Formation energy, linear thermal expansion coefficient at 300 K, minimum optical phonon frequency and bulk modulus of crystals of space group Pnma

I calculated the formation energy, linear thermal expansion coefficient at 300 K, minimum optical phonon frequency and bulk modulus of 13 crystals of space group Pnma with r2SCAN, running VASP, and set out the values in the table below.

\begin{tabular}{lrrrr}
\hline
crystal & formation energy (eV/atom) & linear thermal expansion at 300 K (×10⁻⁶/K) & min. optical phonon at Γ (cm⁻¹) & bulk modulus (GPa) \\
\hline
TlAgTe & -0.264 & 28.8 & 21.8 & 39.11 \\
MoP & -0.602 & 7.3 & 164.0 & 202.07 \\
BaH2 & -0.638 & 14.7 & 58.8 & 31.51 \\
HfWSi & -0.658 & 5.8 & 99.8 & 212.82 \\
SrH2 & -0.663 & 15.4 & 78.0 & 39.64 \\
CaH2 & -0.669 & 14.7 & 121.4 & 49.12 \\
TaPtSi & -0.749 & 8.2 & 44.6 & 240.40 \\
NbPtSi & -0.864 & 7.9 & 73.1 & 231.33 \\
ZrNiSi & -0.942 & 8.2 & 142.1 & 172.45 \\
ZrPdSi & -1.050 & 8.3 & 105.2 & 171.74 \\
HfPtSi & -1.174 & 7.8 & 74.5 & 208.52 \\
ZrPtSi & -1.243 & 7.8 & 76.9 & 196.58 \\
CaF2 & -4.226 & 18.5 & 88.3 & 87.71 \\
\hline
\end{tabular}

Of the crystals in the table, TaPtSi has the highest bulk modulus, 240.40 GPa, and BaH2 the lowest, 31.51 GPa. By and large, linear thermal expansion coefficient at 300 K and bulk modulus run against each other in this table. Consider TaPtSi and MoP. The linear thermal expansion coefficient at 300 K is 8.2 ×10⁻⁶/K for TaPtSi and 7.3 ×10⁻⁶/K for MoP, so TaPtSi has the larger linear thermal expansion coefficient at 300 K. Its bulk modulus, however, is higher: 240.40 GPa, as against 202.07 GPa. I find another exception in CaF2 and BaH2. With a linear thermal expansion coefficient at 300 K of 18.5 ×10⁻⁶/K, CaF2 exceeds BaH2 (14.7 ×10⁻⁶/K), but the bulk modulus of CaF2, 87.71 GPa, is higher than the 31.51 GPa found for BaH2.